The table below lists the Young's modulus, minimum optical phonon frequency, elastic constant C12 and elastic constant C33 of 9 crystals of space group P4/mmm, all calculated with PET-OMat-S in UPET 0.3.1.

| crystal | Young's modulus (GPa) | min. optical phonon at Γ (cm⁻¹) | C12 (GPa) | C33 (GPa) |
|---|---|---|---|---|
| Cs2ZnPbBr6 | 21 | −120.04 | 8 | 40 |
| NaLaBiI | 41 | 32.49 | 31 | 60 |
| VWN2 | 145 | −329.36 | 392 | 618 |
| Sr2MnOsO6 | 147 | −119.10 | 84 | 246 |
| Ti3AlRu2 | 183 | 116.11 | 127 | 196 |
| GaPb2SbO6 | 200 | −63.40 | 93 | 220 |
| Mn2FeSiC | 232 | −85.38 | 127 | 424 |
| CoPt | 245 | 150.99 | 37 | 225 |
| GdYN2 | 264 | 118.51 | 77 | 298 |

CoPt tops the list for minimum optical phonon frequency with 150.99 cm⁻¹, while VWN2 comes last with −329.36 cm⁻¹. As a rule, Young's modulus and minimum optical phonon frequency rise together in this table. Sr2MnOsO6 and NaLaBiI go against this tendency. Sr2MnOsO6 has the higher Young's modulus (147 GPa against 41 GPa), yet its minimum optical phonon frequency is lower than that of NaLaBiI: −119.10 cm⁻¹ compared with 32.49 cm⁻¹. VWN2 and Sr2MnOsO6 have nearly the same Young's modulus, 145 GPa and 147 GPa, but clearly different minimum optical phonon frequencies: −329.36 cm⁻¹ and −119.10 cm⁻¹. Among the phonon frequencies listed, negative values mark imaginary frequencies, and those indicate that the structure is not stable in its present form. Some of these crystals exist only on paper, and calculations of this kind cannot show which of them can be made.